We calculated the elastic constant C44 and maximum zone-centre phonon frequency without LO shift of 7 crystals that contain tin. The method was PET-OMAD-S. The calculations ran in UPET 0.3.1.

```
crystal,C44 (GPa),"max. phonon at Γ, no LO shift (cm⁻¹)"
LuHgSn (half-Heusler),5.9,124.32
LiGaSnS4 (I-4),25.2,369.70
RhSn2 (fluorite),28.2,160.93
SiSn (zinc blende),39.0,339.18
Sn2CS (P6_3/mmc),48.4,289.20
Si4Ge2SnC3 (P3m1),58.8,763.88
Pt6Si2Sn (P-62m),74.8,372.02
```

As a rule, a higher elastic constant C44 goes with a higher maximum zone-centre phonon frequency without LO shift in this table. An exception is Sn2CS. Its elastic constant C44 of 48.4 GPa is higher than the 25.2 GPa of LiGaSnS4. Its maximum zone-centre phonon frequency without LO shift of 289.20 cm⁻¹ is lower than the 369.70 cm⁻¹ of LiGaSnS4.